For this exercise we calculated the density, formation energy, Fermi velocity and mean nearest-neighbour distance of 13 crystals of two elements with PBE, using CP2K 2026.2, and collected the results in the table.

```
crystal	density (g/cm³)	formation energy (eV/atom)	mean Fermi velocity (×10⁵ m/s)	mean nearest-neighbour distance (Å)
Li2Pd (P6/mmm)	4.68	-0.3716	8.346	2.5448
PtGe (NiAs type)	12.51	-0.4101	7.674	2.6236
NbAs (rock salt)	7.52	-0.2362	5.404	2.6461
TaMo3 (Cmmm)	11.95	-0.0711	6.980	2.7285
NbMo2 (P-3m1)	9.50	-0.0844	7.390	2.7713
AgPt (CsCl type)	15.11	0.1914	3.570	2.7860
TiPt3 (Cu3Au type)	17.06	-0.8641	2.592	2.7931
Pt3Sn (Cu3Au type)	17.30	-0.2897	3.003	2.8802
NbW3 (Cu3Au type)	15.82	0.5075	3.434	2.8813
SrGe2 (P6/mmm)	4.74	-0.4225	7.628	2.9057
HfTa (P4/mmm)	14.72	0.2035	4.331	2.9478
YRh (CsCl type)	7.86	-0.8561	4.858	2.9749
MgCd3 (R-3m)	6.61	-0.0333	10.664	3.0676
```

Compare the Fermi velocity with the density: where the first is higher, the second is usually lower. The tendency does not hold for PtGe and NbAs. The Fermi velocity of PtGe is higher, 7.674 ×10⁵ m/s against 5.404 ×10⁵ m/s, but its density, 12.51 g/cm³, is higher than that of NbAs, 7.52 g/cm³. Although PtGe and SrGe2 agree closely in Fermi velocity (7.674 ×10⁵ m/s and 7.628 ×10⁵ m/s), the density of PtGe is 12.51 g/cm³ and that of SrGe2 is 4.74 g/cm³. Of the crystals in the table, Pt3Sn has the highest density, 17.30 g/cm³, and Li2Pd has the lowest, 4.68 g/cm³. Averaged over the 4 crystals that contain platinum, the density is 15.49 g/cm³. For the remaining crystals the average is 9.27 g/cm³.